**Calculated defect formation energy and outward shift of the neighbours for niobium vacancies**

Listed here are 7 niobium vacancies with their defect formation energy and outward shift of the neighbours, as calculated with PET-MAD-S 1.6 in UPET 0.3.1.

| crystal | crystal structure | defect | defect formation energy (eV) | mean outward shift of neighbours (Å) |
|---|---|---|---|---|
| Hf3NbC4 | R-3m | Nb vacancy, cell of 31 atoms | 7.46 | 0.06 |
| Nb3Sn | Pm-3n | Nb vacancy, cell of 31 atoms | 2.35 | 0.01 |
| HfNbN2 | Pmma | Nb vacancy, cell of 31 atoms | 2.01 | 0.10 |
| TaNbC2 | P-6m2 | Nb vacancy, cell of 31 atoms | 5.04 | 0.04 |
| TaNb7N8 | Fmm2 | Nb vacancy (site 1 of 4), cell of 31 atoms | 2.95 | 0.10 |
| ZrHf2NbN4 | Cmmm | Nb vacancy, cell of 31 atoms | 0.46 | 0.04 |
| Nb2WCN2 | P3m1 | Nb vacancy (next to 3 C and 3 N), cell of 23 atoms | 3.62 | 0.06 |

The defect formation energy ranges from 0.46 eV for the Nb vacancy in ZrHf2NbN4 to 7.46 eV for the Nb vacancy in Hf3NbC4. Sorting the crystals by outward shift of the neighbours brings no clear order into their defect formation energy. Taking only the 3 crystals that contain carbon, I get a mean defect formation energy of 5.37 eV. For the rest the mean is 1.94 eV.